### Results for crystals of space group P-4m2: volume per atom and formation energy

For 13 crystals of space group P-4m2, the volume per atom and formation energy were calculated with PBEsol in VASP. The results follow. Mean atomic masses are taken from the formulas, not from the calculations.

```json
[
  {"crystal": "Zr2NbSiO8", "mean atomic mass (u)": 36.0, "volume per atom (Å³)": 10.464, "formation energy (eV/atom)": -2.83},
  {"crystal": "Zr2NbGeO8", "mean atomic mass (u)": 39.7, "volume per atom (Å³)": 10.792, "formation energy (eV/atom)": -2.73},
  {"crystal": "Zr2NbSnO8", "mean atomic mass (u)": 43.5, "volume per atom (Å³)": 11.105, "formation energy (eV/atom)": -2.80},
  {"crystal": "Zr2TaNbO8", "mean atomic mass (u)": 48.7, "volume per atom (Å³)": 10.677, "formation energy (eV/atom)": -2.99},
  {"crystal": "Y3Si2F", "mean atomic mass (u)": 57.0, "volume per atom (Å³)": 22.716, "formation energy (eV/atom)": -1.15},
  {"crystal": "HfVS4", "mean atomic mass (u)": 59.6, "volume per atom (Å³)": 17.901, "formation energy (eV/atom)": -0.90},
  {"crystal": "ZrHf2WO8", "mean atomic mass (u)": 63.3, "volume per atom (Å³)": 10.543, "formation energy (eV/atom)": -3.06},
  {"crystal": "Hf3WO8", "mean atomic mass (u)": 70.6, "volume per atom (Å³)": 10.476, "formation energy (eV/atom)": -3.08},
  {"crystal": "CuAsSe2", "mean atomic mass (u)": 74.1, "volume per atom (Å³)": 22.319, "formation energy (eV/atom)": 0.00},
  {"crystal": "YGaAs2", "mean atomic mass (u)": 77.1, "volume per atom (Å³)": 27.718, "formation energy (eV/atom)": -0.48},
  {"crystal": "Mn3Pt", "mean atomic mass (u)": 90.0, "volume per atom (Å³)": 12.597, "formation energy (eV/atom)": -0.15},
  {"crystal": "NaCuHgTe2", "mean atomic mass (u)": 108.5, "volume per atom (Å³)": 27.817, "formation energy (eV/atom)": -0.16},
  {"crystal": "Ni3Pt3Sn2", "mean atomic mass (u)": 124.8, "volume per atom (Å³)": 14.387, "formation energy (eV/atom)": -0.34}
]
```

Of all entries, CuAsSe2 has the highest formation energy, at 0.00 eV/atom. Hf3WO8 has the lowest, at -3.08 eV/atom. A larger volume per atom generally goes with a higher formation energy. Compare Y3Si2F and Mn3Pt. The volume per atom is larger for Y3Si2F (22.716 Å³) than for Mn3Pt (12.597 Å³), while the formation energy is lower for Y3Si2F (-1.15 eV/atom) than for Mn3Pt (-0.15 eV/atom). The 6 crystals that contain oxygen have a mean formation energy of -2.92 eV/atom, against -0.45 eV/atom for the others. Not all of these crystals need be attainable in practice. Calculations of this type cannot decide that, and some exist only on paper.